In the following table, 9 films with (001) faces that contain selenium are compared by their electron affinity, band gap and ionisation energy, as calculated with HSE06@PBE in GPAW. Structural relaxation preceded the calculations and was carried out with PBEsol.

```
crystal,crystal structure,film,electron affinity (eV),band gap (eV),ionisation energy (eV)
TlHgSe(001),–,"7 Å, Tl at the surface",3.531,1.0,4.5
CaSe(001),rock salt,5.9 Å,1.913,3.6,5.5
Mg2PbSe3(001),–,"9 Å, Mg at the surface",4.439,0.9,5.3
PdPtSe4(001),P2_1/c,11.8 Å,4.433,0.7,5.2
PbSe(001),rock salt,15.3 Å,3.673,1.0,4.6
Sn2PbSe3(001),–,"9 Å, Sn at the surface",3.805,0.6,4.4
BaSe(001),rock salt,6.6 Å,1.807,3.0,4.8
CaSeO4(001),I4_1/a,11.6 Å,3.462,5.5,9.0
CsHgSe(001),–,"7 Å, Cs at the surface",1.148,1.6,2.7
```

Crystals with a larger electron affinity generally have a smaller band gap. Compared with CsHgSe(001), CaSeO4(001) has a larger electron affinity (3.462 eV versus 1.148 eV) but a larger band gap (5.5 eV versus 1.6 eV), contrary to the general pattern. Separating the 3 crystals that contain lead from the rest gives mean electron affinity values of 3.972 eV and 2.716 eV respectively.